# Computed transverse speed of sound and linear thermal expansion coefficient at 300 K: crystals that contain vanadium

Each row of the table below is one of 7 crystals that contain vanadium. The columns give the transverse speed of sound and linear thermal expansion coefficient at 300 K, which we calculated with PET-OMAD-S in UPET 0.3.1.

| crystal | structure | transverse speed of sound (km/s) | linear thermal expansion at 300 K (×10⁻⁶/K) |
|---|---|---|---|
| VFeSb | half-Heusler | 2.324 | 9.1 |
| VSi2 | P6_222 | 5.379 | 8.1 |
| VAlB | Cmcm | 5.880 | 6.8 |
| VMo | Cmmm | 2.669 | 6.3 |
| Nb2VB6 | R-3m | 5.552 | 6.1 |
| Ta2VN3 | P-6m2 | 4.092 | 5.6 |
| LaYV2O8 | I-4m2 | 3.123 | 2.8 |

The largest linear thermal expansion coefficient at 300 K in the table belonged to VFeSb, with 9.1 ×10⁻⁶/K, and the smallest to LaYV2O8, with 2.8 ×10⁻⁶/K. We also compared the linear thermal expansion coefficient at 300 K with the transverse speed of sound, but in this table the two showed no clear relation.